For 19 crystals of two elements, the volume per atom and density were calculated in VASP at the PBEsol level and are listed in the table. Unlike the other columns, the mean atomic mass needs no calculation and follows from the formula.

| crystal | mean atomic mass (u) | volume per atom (Å³) | density (g/cm³) |
|---|---|---|---|
| TiB2 (P6mm) | 23.16 | 8.4 | 4.6 |
| ZnO (CsCl type) | 40.69 | 9.3 | 7.3 |
| SrB4 (I4/mmm) | 26.17 | 10.5 | 4.2 |
| TiB (CsCl type) | 29.34 | 10.5 | 4.6 |
| TiB (NiAs type) | 29.34 | 11.9 | 4.1 |
| TiO2 (CdI2 type) | 26.62 | 12.6 | 3.5 |
| TiAl3 (P1) | 32.20 | 15.9 | 3.4 |
| NaH (P6_3/mmc) | 12.00 | 16.3 | 1.2 |
| Cd3Ir (Cu3Au type) | 132.36 | 17.4 | 12.7 |
| InPt (R-3m) | 154.95 | 17.8 | 14.5 |
| TiS3 (P2_1/m) | 36.01 | 18.1 | 3.3 |
| NaAg (Fd-3m) | 65.43 | 20.4 | 5.3 |
| SnF3 (Fm-3m) | 43.93 | 20.5 | 3.6 |
| TaSb (rock salt) | 151.35 | 21.9 | 11.5 |
| LaNb2 (cubic Laves) | 108.24 | 22.1 | 8.1 |
| Cd3Se (I4/mmm) | 104.05 | 23.2 | 7.5 |
| MgSe (zinc blende) | 51.64 | 26.2 | 3.3 |
| Y3Mg (Fm-3m) | 72.76 | 28.6 | 4.2 |
| PbTe2 (Imm2) | 154.13 | 34.7 | 7.4 |

At the two ends of the density range are InPt, with 14.5 g/cm³, and NaH, with 1.2 g/cm³. The mean atomic mass mostly follows the density. A crystal whose density is higher usually also has a higher mean atomic mass.

Compare TiB2 and MgSe: the density of TiB2 is higher (4.6 g/cm³ against 3.3 g/cm³), while its mean atomic mass of 23.16 u is lower than the 51.64 u of MgSe. MgSe is less dense than TiB2 even though its atoms are heavier. They take up more room, with a volume per atom of 26.2 Å³ against 8.4 Å³. Since density is mean atomic mass divided by volume per atom, this accounts for the difference. The density hardly separates ZnO (7.3 g/cm³) from PbTe2 (7.4 g/cm³). The mean atomic mass does, at 40.69 u against 154.13 u.